For 14 crystals that contain palladium, the table gives the formation energies as calculated with PBEsol in VASP 6.6.1. Mean atomic masses are obtained from the formulas alone and are not results of the calculations.

| crystal | mean atomic mass (u) | formation energy (eV/atom) |
|---|---|---|
| Cu3Ag7Pd2Sn4 (Pm) | 102.1 | −0.09 |
| MnAlPd2 (I4/mmm) | 73.7 | −0.55 |
| PdPtGe2 (P4mm) | 111.7 | −0.44 |
| MnCo2Ni6Pd3 (Pm) | 70.4 | 0.02 |
| LaPd3Pt2 (P6/mmm) | 141.4 | −0.61 |
| Pd3Bi2O2 (R-3m) | 109.9 | −0.27 |
| PdPt7Si7Ge (Pm) | 108.8 | −0.70 |
| PdPt3TeSe3 (Pm) | 132.0 | −0.23 |
| Ti3Pd2 (I4/mmm) | 71.3 | −0.41 |
| AgAu4Pd (P-6m2) | 167.0 | 0.01 |
| AgAuPd2Sb2 (P3m1) | 126.9 | −0.14 |
| CoCu2Pd3Sn6 (P-3m1) | 101.5 | −0.31 |
| AuPd (Fd-3m) | 151.7 | −0.06 |
| La2Al3Ga3Pd3Pt (P3m1) | 90.2 | −0.85 |

For these crystals, formation energy and mean atomic mass are not clearly related.